### Crystals that contain rhodium and their mean nearest-neighbour distance and formation energy

In this section we compare 9 crystals that contain rhodium. With PBEsol in the unnamed code, we calculate their mean nearest-neighbour distance and formation energy, which the table lists.

```
crystal              mean nearest-neighbour distance (Å)  formation energy (eV/atom)
Al2PtRh (P4/mmm)                                   2.606                      −1.007
Ti2Al5Cu2Rh5 (P4mm)                                2.572                      −0.780
PtRhMo2 (Pmm2)                                     2.713                      −0.310
V6CoRh (Pm-3)                                      2.367                      −0.272
Rh2B (Pnnm)                                        2.088                      −0.265
TaPd3Rh5 (Imm2)                                    2.686                      −0.228
In6Rh (P4/mmm)                                     2.884                      −0.100
Rh9Mo (P-6m2)                                      2.658                      −0.014
Co2Rh (P-3m1)                                      2.464                       0.072
```

For this set of crystals, knowing the mean nearest-neighbour distance tells us little about the formation energy.